For 13 crystals of space group P6_3/m that contain oxygen I computed the volume per atom and density with MACE-MPA-0. The calculations were carried out in MACE, and the table summarizes the results. The mean atomic mass column requires no calculation, as it is determined by the formula of each crystal.

| crystal | volume per atom (Å³) | density (g/cm³) | mean atomic mass (u) |
|---|---|---|---|
| SiSb2O7 | 15.0 | 4.234 | 38.36 |
| DyH3O3 | 8.8 | 5.730 | 30.50 |
| GdH3O3 | 9.2 | 5.366 | 29.75 |
| SiAs2O7 | 13.6 | 3.553 | 28.99 |
| PrH3O3 | 10.1 | 4.492 | 27.42 |
| LaH3O3 | 10.4 | 4.335 | 27.13 |
| Ga2P3H3O9 | 12.3 | 3.005 | 22.32 |
| Fe2P3H3O9 | 13.3 | 2.586 | 20.68 |
| SiP2O7 | 12.0 | 2.791 | 20.20 |
| YH3O3 | 8.8 | 3.761 | 19.99 |
| Sc2P3H3O9 | 14.2 | 2.274 | 19.40 |
| Al2P3H3O9 | 11.8 | 2.437 | 17.29 |
| SiN2O7 | 10.2 | 2.739 | 16.81 |

Crystals with a higher mean atomic mass tend to have a higher density as well, although the trend is not strict. The trend breaks down for SiSb2O7 relative to GdH3O3. Its mean atomic mass is higher, at 38.36 u against 29.75 u, but its density is lower, at 4.234 g/cm³ against 5.366 g/cm³. Although its atoms are heavier, SiSb2O7 is the less dense of the two. The reason is that they take up more room, with a volume per atom of 15.0 Å³ against 9.2 Å³ for GdH3O3. The density increases steadily along the series SiN2O7 2.739 g/cm³, SiP2O7 2.791 g/cm³, SiAs2O7 3.553 g/cm³, SiSb2O7 4.234 g/cm³, in which a single element moves down its group. Splitting the table, the 5 crystals that contain phosphorus average 2.619 g/cm³ in density, while the others average 4.276 g/cm³. Whether all of these crystals can be prepared is not addressed by calculations of this type, and several of them have so far been proposed only on paper.